# Crystals of space group P-62m: bulk modulus, elastic constant C13 and volume per atom

The values of bulk modulus, elastic constant C13 and volume per atom in the table come from PET-OMat-S calculations in UPET on 11 crystals of space group P-62m.

| crystal | bulk modulus (GPa) | C13 (GPa) | volume per atom (Å³) |
|---|---|---|---|
| TiCrB | 203.23 | 134.9 | 11.04 |
| VNiSi | 186.68 | 145.3 | 12.27 |
| VWSi | 216.09 | 144.1 | 14.24 |
| VPdSi | 156.71 | 131.9 | 14.31 |
| VPtSi | 175.03 | 131.5 | 14.50 |
| PdPtSi | 188.80 | 153.2 | 14.76 |
| AlRuW | 205.16 | 184.9 | 14.94 |
| Hf6Ga2Re | 114.17 | 100.7 | 20.08 |
| LaCdIr | 88.76 | 73.3 | 23.42 |
| Lu3Te3N | 43.99 | 21.1 | 27.03 |
| Ba2NaLiP2 | 33.91 | 21.9 | 27.63 |

The bulk modulus ranges from 33.91 GPa for Ba2NaLiP2 to 216.09 GPa for VWSi. A higher elastic constant C13 tends to go with a higher bulk modulus in this set. VNiSi and TiCrB run against this tendency: VNiSi has the higher elastic constant C13 of the two (145.3 GPa against 134.9 GPa), yet its bulk modulus, 186.68 GPa, is lower than that of TiCrB, 203.23 GPa. Averaged over the 5 crystals that contain silicon, the bulk modulus comes to 184.66 GPa, against 114.87 GPa for the rest.